The values of minimum direct gap, electron affinity and ionisation energy below were calculated, not measured. They cover 10 films that contain oxygen and were obtained with HSE06 in VASP 6.6.1. Before these calculations, the structures had been relaxed with PBE.

```
crystal          crystal structure                   film  minimum direct gap (eV)  electron affinity (eV)  ionisation energy (eV)
Zr3Ti3S4O8(001)                  –  8 Å, S at the surface                      2.5                     5.0                   7.461
Si4SO7(010)                      –  9 Å, S at the surface                      2.2                     4.5                   6.770
TiGe2O6(001)                    C2                 11.7 Å                      5.9                     3.7                   9.521
HfO2(001)                 I4_1/amd                 13.2 Å                      5.2                     1.9                   6.928
MgZnO2(11-20)                 R-3m                  6.1 Å                      2.5                     3.4                   5.915
GeO2(0001)                  P3_221                  9.6 Å                      5.2                     4.5                   9.598
Rh2O3(0001)                   R-3c                  9.4 Å                      1.9                     4.2                   6.094
CdSO4(100)                  Pmn2_1                  9.9 Å                      4.9                     4.3                   8.911
Li2HIO(001)                   Pnma                  6.6 Å                      4.9                     1.8                   6.732
Cu2O(111)                    Pn-3m                  7.4 Å                      1.9                     3.9                   5.793
```

The highest ionisation energy belongs to GeO2(0001). The lowest belongs to Cu2O(111). Where the minimum direct gap is larger, the ionisation energy is usually higher too.

One exception involves HfO2(001) and CdSO4(100). Of the two, HfO2(001) has the larger minimum direct gap, 5.2 eV to 4.9 eV. Its ionisation energy, at 6.928 eV, is lower than the 8.911 eV of CdSO4(100). Li2HIO(001) and Zr3Ti3S4O8(001) are another exception. Li2HIO(001) has the larger minimum direct gap, at 4.9 eV against 2.5 eV. Yet its ionisation energy is lower, at 6.732 eV against 7.461 eV.